Calculated values of elastic constant C44, transverse speed of sound and effective electron mass for 13 crystals of space group P3m1 follow. All runs used PBEsol in VASP.

```
crystal	C44 (GPa)	transverse speed of sound (km/s)	electron mass (mₑ)
Cd2HgS3	15	1.72	0.047
AlGa2As3	37	2.97	0.047
AlGa2As2P	39	3.18	0.086
MgCd2Te3	11	1.60	0.089
Zn2Cd4Se3S3	17	1.93	0.092
Al3Sb2As	27	2.77	0.096
AlGaIn2N4	58	3.45	0.097
Al2GaIn3N6	59	3.49	0.103
MgZn2Te3	15	1.91	0.105
Mg3HgTe2S2	12	1.77	0.125
ZnSiN2	73	4.42	0.230
YAlInN3	92	3.83	0.427
YAgS2	9	1.97	0.842
```

The elastic constant C44 tends to be higher where the transverse speed of sound is higher. YAgS2 runs against this: its transverse speed of sound is higher than that of Cd2HgS3 (1.97 km/s against 1.72 km/s), but its elastic constant C44 is lower (9 GPa against 15 GPa). The highest transverse speed of sound belongs to ZnSiN2, the lowest to MgCd2Te3. The transverse speed of sound averages 3.80 km/s over the 4 crystals that contain nitrogen and 2.20 km/s over all others. Whether every crystal listed can be made is not settled by these calculations. Some are known only on paper.